## Crystals of space group P4mm that contain carbon: calculated volume per atom and density

Here we look at 7 crystals of space group P4mm that contain carbon. Their volume per atom and density, given in the table, come from calculations with LDA carried out in VASP. Only the mean atomic mass does not stem from the calculations, since the formula already determines it.

| crystal | mean atomic mass (u) | volume per atom (Å³) | density (g/cm³) |
|---|---|---|---|
| Mg2Co3Ni3C2 | 43 | 10.3 | 6.893 |
| TaW3CN3 | 98 | 10.2 | 16.057 |
| Hf2TaNbCN3 | 86 | 10.9 | 13.034 |
| TaNbCr2CN3 | 54 | 9.5 | 9.453 |
| TaNbW2CN3 | 87 | 10.2 | 14.106 |
| TaNbV2CN3 | 54 | 9.6 | 9.338 |
| TaNb3CN3 | 64 | 10.5 | 10.171 |

The density ranges from 6.893 g/cm³ for Mg2Co3Ni3C2 up to 16.057 g/cm³ for TaW3CN3. If we order the crystals by mean atomic mass, the density mostly increases along the list, so a higher mean atomic mass tends to come with a higher density. To find a density, we divide the mean atomic mass by the volume per atom. If the mass is given in u and the volume in Å³, the result must be multiplied by 1.6605 to obtain g/cm³.